**Calculated maximum atomic spin moment and density of crystals that contain aluminium**

This table gives calculated maximum atomic spin moment and density for 9 crystals that contain aluminium. The calculations used rVV10 and were run in the unnamed code. Unlike the other columns, the mean atomic mass needs no calculation. The formula gives it.

```
crystal	structure	mean atomic mass (u)	max. spin moment of an atom (μB)	density (g/cm³)
MnCrAl2Cl4O4	Fmm2	30.6	3.235	3.24
MnAlCl2O2	Pmm2	30.8	3.196	3.24
TiAl2GaSb4	P-4m2	82.3	0.814	4.41
TiAl2GaSb2As2	Pmm2	70.6	0.807	4.26
TiAlI6	R3	104.5	0.797	4.85
TiAl2GaSb2As2	P-4m2	70.6	0.728	4.28
TiAl2GaAs4	P-4m2	58.9	0.720	4.03
Al2Co	CdI2 type	37.6	0.593	4.57
Al2CoAg	P4/mmm	55.2	0.577	6.43
```

The largest maximum atomic spin moment belongs to MnCrAl2Cl4O4 (3.235 μB), the smallest maximum atomic spin moment to Al2CoAg (0.577 μB). Crystals with a higher density tend to have a smaller maximum atomic spin moment. TiAl2GaSb4 and TiAl2GaAs4 run the other way. The density of TiAl2GaSb4, at 4.41 g/cm³, is higher than the 4.03 g/cm³ of TiAl2GaAs4, yet the maximum atomic spin moment of TiAl2GaSb4 is larger, at 0.814 μB against 0.720 μB. Crystals that contain titanium (5 of them) average 0.773 μB in maximum atomic spin moment, against 1.900 μB for the remainder.